### Change in volume per atom, distance to the site's neighbours and substitution energy for a set of copper-doped crystals

We report here the change in volume per atom, distance to the site's neighbours and substitution energy of 20 copper-doped crystals, each calculated with PET-OMAD-S in UPET.

\begin{tabular}{lrrrrr}
\hline
crystal & crystal structure & defect & change in volume (\%) & mean distance to neighbours (Å) & substitution energy (eV) \\
\hline
Ag5Pb2O6 & P-31m & Cu-doped, cell of 26 atoms & -1.76 & 1.9456 & -0.283 \\
AlAgO2 & P6\_3/mmc & Cu-doped, cell of 32 atoms & -1.19 & 1.9390 & -0.199 \\
PdPt & R-3m & Cu-doped, cell of 32 atoms & -0.62 & 2.7160 & -0.047 \\
LiAg7 & Fm-3m & Cu-doped, cell of 32 atoms & -1.10 & 2.8012 & 0.269 \\
Rh & fcc & Cu-doped, cell of 27 atoms & -0.49 & 2.6659 & 0.342 \\
HfIr3 & Cu3Au type & Cu-doped, cell of 32 atoms & -0.33 & 2.7665 & 0.577 \\
ZrAu2 & I4/mmm & Cu-doped, cell of 27 atoms & -0.82 & 2.8476 & 0.769 \\
Co2Ni2Si7Ge & Fmm2 & Cu-doped, cell of 24 atoms & 0.07 & 2.4306 & 0.915 \\
Nb3Au & Pm-3n & Cu-doped, cell of 32 atoms & -0.79 & 2.8421 & 0.970 \\
PtMo3 & Pm-3n & Cu-doped, cell of 32 atoms & -0.69 & 2.7232 & 0.977 \\
SnPb2S3 & P2\_1/m & Cu-doped, cell of 24 atoms & -1.66 & 2.7363 & 1.036 \\
Zn3CdSe4 & P-43m & Cu-doped, cell of 32 atoms & -2.32 & 2.3812 & 1.068 \\
CoNiSi4 & R-3m & Cu-doped, cell of 24 atoms & 0.20 & 2.5130 & 1.086 \\
Mg5Au & R32 & Cu-doped, cell of 24 atoms & -0.20 & 3.0157 & 1.403 \\
ZnCdSe2 & R3m & Cu-doped, cell of 28 atoms & -1.00 & 2.4141 & 1.404 \\
ZrPtSi2 & Pmn2\_1 & Cu-doped, cell of 32 atoms & -0.60 & 2.5629 & 1.416 \\
Mg3Au & P6\_3/mmc & Cu-doped, cell of 32 atoms & -0.53 & 2.8846 & 1.517 \\
LiHg3 & P6\_3/mmc & Cu-doped, +1.2\% biaxial strain in the (0001) plane, cell of 24 atoms & -1.45 & 3.0342 & 1.704 \\
MgSc2Se4 & I4\_1/amd & Cu-doped, cell of 28 atoms & -2.16 & 2.4180 & 2.354 \\
HfN & rock salt & Cu-doped, cell of 54 atoms & -0.12 & 2.3186 & 3.725 \\
\hline
\end{tabular}

The substitution energy and the distance to the site's neighbours do not appear to be related in any systematic way here. Separating the 3 crystals that contain silver from the rest gives mean substitution energies of -0.071 eV and 1.248 eV, respectively. The substitution energy ranges from -0.283 eV for Cu-doped Ag5Pb2O6 to 3.725 eV for Cu-doped HfN. For the neutral defects studied, energies are given relative to the pure elements, with which atoms are exchanged.